The following table summarises calculated band gap and effective hole mass for 17 crystals that contain zinc, obtained with PBE in CP2K 2026.2. Before these calculations, the structures were relaxed with a different method, PBEsol. The mean atomic mass given in the table is not a calculated result but follows directly from the chemical formula.

\begin{tabular}{lrrrr}
\hline
crystal & structure & band gap (eV) & hole mass (mₑ) & mean atomic mass (u) \\
\hline
Mn2ZnCdTe4 & Cm & 0.316 & 0.206 & 100 \\
Mg4ZnCdAs4 & Pm & 0.497 & 0.357 & 57 \\
CaZnCd2O4 & P3m1 & 0.504 & 0.878 & 49 \\
MgZn6CdO8 & Cm & 0.851 & 0.488 & 41 \\
Zn3TeO6 & R3 & 1.111 & 1.921 & 42 \\
ZnCd3S4 & Pm & 1.242 & 0.329 & 66 \\
MgZn3Te4 & Pm & 1.264 & 0.243 & 91 \\
MgZnCd2Te4 & P222\_1 & 1.274 & 0.227 & 103 \\
MgZn7Te8 & Pm & 1.334 & 0.242 & 94 \\
Mg4Zn4Se3S5 & R3m & 1.799 & 0.435 & 47 \\
MgZnSn2O6 & R3 & 1.960 & 2.067 & 42 \\
MgZn7S8 & Pm & 2.307 & 0.460 & 46 \\
Mg2ZnO3 & I4/mmm & 2.360 & 0.833 & 27 \\
MgZnO2 & R-3m & 2.591 & 1.156 & 30 \\
Mg3Zn3W2N8 & Pm & 3.026 & 1.389 & 47 \\
Sc4ZnCdO8 & F-43m & 3.143 & 0.945 & 35 \\
Mg4ZnO5 & C2/m & 3.404 & 1.160 & 24 \\
\hline
\end{tabular}

- On the whole, the effective hole mass runs against the mean atomic mass, with crystals of higher mean atomic mass mostly showing a smaller effective hole mass.
- A counterexample is provided by Mg3Zn3W2N8, whose mean atomic mass of 47 u is higher than the 27 u of Mg2ZnO3, while its effective hole mass of 1.389 mₑ is larger than that of Mg2ZnO3, which is 0.833 mₑ.
- Separating the table into the 8 crystals that contain oxygen and the rest gives mean values of the effective hole mass of 1.181 mₑ and 0.432 mₑ respectively.